## Listing of maximum zone-centre phonon frequency without LO shift and minimum optical phonon frequency for crystals that contain molybdenum

Runs with rVV10 in VASP give the maximum zone-centre phonon frequency without LO shift and minimum optical phonon frequency of 7 crystals that contain molybdenum shown below. The calculations do not produce the mean atomic mass. The formula determines it.

```
crystal          max. phonon at Γ, no LO shift (cm⁻¹)  mean atomic mass (u)  min. optical phonon at Γ (cm⁻¹)
WMoTe4 (Pmmn)                                  266.64                   132                               22
MoSe3 (P2_1/m)                                 352.43                    83                               44
WMoS4 (P-6m2)                                  444.99                    68                               27
WMoTe4 (P-6m2)                                 272.62                   132                               22
MoSeS (P3m1)                                   359.75                    69                              136
PtMoTe4 (P-6m2)                                251.40                   134                               21
MoO3 (P2_1/m)                                  988.05                    36                               92
```

Sorting by mean atomic mass roughly reverses the order by minimum optical phonon frequency: the higher the mean atomic mass, the lower the minimum optical phonon frequency, on the whole. Not every pair follows the rule. The mean atomic mass of MoSe3 is higher than that of WMoS4, 83 u against 68 u, yet its minimum optical phonon frequency, 44 cm⁻¹, is higher than that of WMoS4, 27 cm⁻¹. Crystals that contain tellurium (3 in the table) average 22 cm⁻¹ in minimum optical phonon frequency, against 75 cm⁻¹ for the others.